## Table: density and volume per atom of crystals of space group P4/mmm

We look at 6 crystals of space group P4/mmm. Their density and volume per atom were calculated with PBE. The code was the unnamed code. The mean atomic mass does not depend on the method. It follows from the formula.

| crystal | mean atomic mass (u) | density (g/cm³) | volume per atom (Å³) |
|---|---|---|---|
| Hg2S | 144.4 | 4.73 | 50.7 |
| Mg3HfCu | 63.0 | 4.72 | 22.1 |
| Al2Si | 27.3 | 2.49 | 18.3 |
| CsTlH4 | 56.9 | 5.72 | 16.5 |
| TaW5 | 183.4 | 18.53 | 16.4 |
| Zn2BeO3 | 31.3 | 3.64 | 14.3 |

The density ranges from 2.49 g/cm³ for Al2Si to 18.53 g/cm³ for TaW5. Crystals with a higher mean atomic mass mostly have a higher density as well. The tendency does not hold for Hg2S and CsTlH4. The mean atomic mass is 144.4 u for Hg2S and 56.9 u for CsTlH4. The density is 4.73 g/cm³ for Hg2S and 5.72 g/cm³ for CsTlH4, so lower for Hg2S. Density is mean atomic mass divided by volume per atom. Hg2S has the heavier atoms, but also the larger volume per atom: 50.7 Å³ against 16.5 Å³ for CsTlH4. The volume wins, and Hg2S is less dense. Volumes from PBE are usually slightly larger than measured ones, and densities slightly lower.